## Gallium-doped crystals, calculated substitution energy and maximum gap near the Fermi level

This table holds calculated substitution energy and maximum gap near the Fermi level for 9 gallium-doped crystals. The method was r2SCAN, and the program was VASP.

```
crystal    crystal structure                      defect  substitution energy (eV)  max. gap near the Fermi level (eV)
HfSn3SeS7                R3m  Ga-doped, cell of 48 atoms                     0.873                                 0.9
Cs2PdC2                P-3m1  Ga-doped, cell of 30 atoms                     2.784                                 0.9
ZnCd3Se4               P-43m  Ga-doped, cell of 32 atoms                     1.190                                 1.0
Ba2In2O5                Ima2  Ga-doped, cell of 36 atoms                    −0.146                                 1.5
ScAl2InS6                 R3  Ga-doped, cell of 40 atoms                     1.453                                 2.2
Mg3ZnO4                Pm-3m  Ga-doped, cell of 32 atoms                     4.966                                 2.5
ZrO2                  P2_1/c  Ga-doped, cell of 24 atoms                     8.120                                 3.6
SiGeO4                  Cmmm  Ga-doped, cell of 48 atoms                     4.356                                 3.9
CdSnF6                   R-3  Ga-doped, cell of 32 atoms                     0.729                                 4.2
```

Of all entries, Ga-doped ZrO2 shows the highest substitution energy, 8.120 eV. At the other end is Ga-doped Ba2In2O5, with −0.146 eV. Plotted against the substitution energy, the maximum gap near the Fermi level shows no clear pattern.

Defect energies here are for neutral defects. Atoms are exchanged with the pure elements.